**Calculated surface energy and mean nearest-neighbour distance of films that contain silicon**

All values in the table are calculated. They cover the surface energy and mean nearest-neighbour distance of 6 films that contain silicon and come from SevenNet-0 runs in SevenNet 0.13.0.

| crystal | crystal structure | film | surface energy (J/m²) | mean nearest-neighbour distance (Å) |
|---|---|---|---|---|
| NbSi2(11-20) | P6_422 | 4.0 Å | 1.611 | 2.536 |
| Ba6SiGeI4(010) | Fdd2 | 3.6 Å | 0.213 | 3.404 |
| SnGeSiC(11-20) | P3m1 | 3.7 Å | 0.716 | 2.040 |
| SiGeO4(010) | Cmmm | 9.2 Å | 1.022 | 1.816 |
| Si2GeC(110) | I-42d | 7.0 Å | 0.926 | 1.982 |
| MoSi(001) | P2_13 | 9.7 Å | 1.683 | 2.553 |

The mean nearest-neighbour distance ranges from 1.816 Å for SiGeO4(010) to 3.404 Å for Ba6SiGeI4(010). We see no obvious link between mean nearest-neighbour distance and surface energy in this set.